### Crystals of space group P-43m: Poisson's ratio, bulk modulus, Debye temperature and volume per atom

For 19 crystals of space group P-43m, Poisson's ratio, bulk modulus, Debye temperature and volume per atom were calculated with PET-MAD-S 1.6 using UPET. The results are tabulated below.

<table>
<tr><th>crystal</th><th>Poisson's ratio</th><th>bulk modulus (GPa)</th><th>elastic Debye temperature (K)</th><th>volume per atom (Å³)</th></tr>
<tr><td>Hg3PbS4</td><td>0.46</td><td>49.74</td><td>87.3</td><td>28.282</td></tr>
<tr><td>TaNbTl6Se8</td><td>0.38</td><td>22.18</td><td>98.2</td><td>31.657</td></tr>
<tr><td>Cu3AgBr4</td><td>0.43</td><td>45.93</td><td>129.2</td><td>24.270</td></tr>
<tr><td>Hg4Se3S</td><td>0.38</td><td>48.27</td><td>142.8</td><td>28.852</td></tr>
<tr><td>Cs4SnS4</td><td>0.25</td><td>14.92</td><td>151.5</td><td>38.370</td></tr>
<tr><td>Cd4TeSe3</td><td>0.35</td><td>44.37</td><td>172.2</td><td>30.416</td></tr>
<tr><td>Cu4IBr3</td><td>0.39</td><td>50.54</td><td>173.2</td><td>23.707</td></tr>
<tr><td>Rb4SnS4</td><td>0.23</td><td>17.10</td><td>192.9</td><td>34.058</td></tr>
<tr><td>In4Sb3As</td><td>0.31</td><td>45.77</td><td>197.6</td><td>33.235</td></tr>
<tr><td>K4SnS4</td><td>0.26</td><td>19.71</td><td>227.0</td><td>30.402</td></tr>
<tr><td>Ga3InSb4</td><td>0.26</td><td>45.63</td><td>228.6</td><td>30.439</td></tr>
<tr><td>Si5Sn3</td><td>0.26</td><td>64.73</td><td>337.2</td><td>25.338</td></tr>
<tr><td>Ga4SbP3</td><td>0.24</td><td>68.90</td><td>360.7</td><td>22.234</td></tr>
<tr><td>GaAl3As4</td><td>0.25</td><td>66.82</td><td>363.9</td><td>22.902</td></tr>
<tr><td>Si3Ge5</td><td>0.25</td><td>75.23</td><td>384.1</td><td>21.757</td></tr>
<tr><td>GaIn3N4</td><td>0.31</td><td>149.31</td><td>423.6</td><td>14.438</td></tr>
<tr><td>Al4AsP3</td><td>0.25</td><td>76.15</td><td>487.8</td><td>21.093</td></tr>
<tr><td>Al3GaP4</td><td>0.25</td><td>79.59</td><td>501.0</td><td>20.461</td></tr>
<tr><td>Mg4TiN4</td><td>0.24</td><td>129.57</td><td>749.2</td><td>12.346</td></tr>
</table>

In most cases, the Debye temperature increases as the bulk modulus does. The trend does not hold for Hg3PbS4 and Rb4SnS4. With 49.74 GPa against 17.10 GPa, the bulk modulus of Hg3PbS4 is higher, while its Debye temperature, 87.3 K against 192.9 K, is lower. Of the crystals listed, 3 contain aluminium. Their mean Debye temperature is 450.9 K, compared with 253.5 K for the others.